Using the unnamed code with r2SCAN, we calculated the lattice parameter a and formation energy of 7 crystals of space group P4/nmm that contain arsenic. The table summarises these values.

| crystal | a (Å) | formation energy (eV/atom) |
|---|---|---|
| LaFeAsSe | 4.119 | -0.88 |
| TaSiAs | 3.501 | -0.55 |
| MoSiAs | 3.455 | -0.25 |
| NaFeAs | 3.883 | -0.18 |
| NbSiAs | 3.503 | -0.65 |
| LaMnAsO | 4.118 | -2.21 |
| WSiAs | 3.475 | -0.05 |

There is a general tendency for the formation energy to be lower in crystals whose lattice parameter a is larger. Not every pair follows this. Although NaFeAs has a larger lattice parameter a than TaSiAs (3.883 Å against 3.501 Å), its formation energy is higher (-0.18 eV/atom against -0.55 eV/atom). If we separate out the 4 crystals that contain silicon, their lattice parameter a averages 3.484 Å. For the rest, the average is 4.040 Å. Although LaFeAsSe and LaMnAsO share nearly the same lattice parameter a, 4.119 Å and 4.118 Å, they differ clearly in formation energy, which is -0.88 eV/atom for LaFeAsSe and -2.21 eV/atom for LaMnAsO.